**Volume per atom and density of crystals that contain antimony**

Using SevenNet with SevenNet-l3i5, the volume per atom and density were calculated for 12 crystals that contain antimony. The table shows the results. The mean atomic mass follows from the chemical formula alone and did not need any calculation.

| crystal | structure | mean atomic mass (u) | volume per atom (Å³) | density (g/cm³) |
|---|---|---|---|---|
| FeSb2 | Pnnm | 99.8 | 20.199 | 8.20 |
| YAgSb2 | P4/nmm | 110.1 | 24.800 | 7.37 |
| TiCrNi2Sb2 | R3m | 76.8 | 17.424 | 7.32 |
| LaSbO4 | Cmc2_1 | 54.1 | 14.045 | 6.40 |
| InSbTe3 | Immm | 123.9 | 32.209 | 6.39 |
| BaCdSb2 | I4/mmm | 123.3 | 33.131 | 6.18 |
| Ga3SbN2 | P6_3mc | 59.8 | 16.166 | 6.15 |
| InB4Sb5 | Cm | 76.7 | 20.949 | 6.08 |
| SbAs | C2/m | 98.3 | 27.693 | 5.90 |
| AlGaSb2N4 | Pm | 49.5 | 14.992 | 5.49 |
| LiZn3SbO6 | R-3c | 38.3 | 12.079 | 5.26 |
| Sr3Si2Sb4 | C2/c | 89.6 | 32.725 | 4.54 |

On the whole, the volume per atom is larger where the mean atomic mass is higher. The tendency does not hold for YAgSb2 and Sr3Si2Sb4: YAgSb2 has the higher mean atomic mass, 110.1 u against 89.6 u, but a smaller volume per atom, 24.800 Å³ against 32.725 Å³. The volume per atom ranges from 12.079 Å³ for LiZn3SbO6 to 33.131 Å³ for BaCdSb2.